Table of minimum direct gaps for crystals that contain nitrogen

The following table gives calculated minimum direct gaps for 15 crystals that contain nitrogen. The calculations used WC as implemented in GPAW 26.7.0. Before these calculations, the structures had been relaxed using PBE. The column for mean atomic mass reflects only the formula of each crystal, not any calculated property.

```
crystal,structure,minimum direct gap (eV),mean atomic mass (u)
YIn2N3,Immm,0.430,60
GeSnN2,Ima2,1.504,55
Y2ScAsN4,Pmm2,0.419,44
GaN,zinc blende,1.592,42
AlGa2P2N,Imm2,0.341,40
Al4Ga4P7N,Cm,0.233,39
Ga3AlN4,P3m1,2.179,37
Y2ScBN4,Pmm2,0.275,36
YAlN2,P3m1,2.176,36
ScAlN2,P3m1,2.831,25
Al5GaN6,P3m1,3.334,24
Al6PN5,Cm,0.605,22
Si3N4,P31c,4.598,20
Si3N4,P6_3/m,4.332,20
BN,wurtzite,8.237,12
```

In most pairs of crystals, the one whose mean atomic mass is higher has the smaller minimum direct gap. Take GeSnN2 and Y2ScBN4. The mean atomic mass of GeSnN2 is higher, 55 u against 36 u, but its minimum direct gap, 1.504 eV, is larger than that of Y2ScBN4, 0.275 eV. BN shows the largest minimum direct gap in the table (8.237 eV), while Al4Ga4P7N shows the smallest minimum direct gap (0.233 eV). The mean minimum direct gap is 0.393 eV for the 3 crystals that contain phosphorus and 2.659 eV for all other crystals in the table.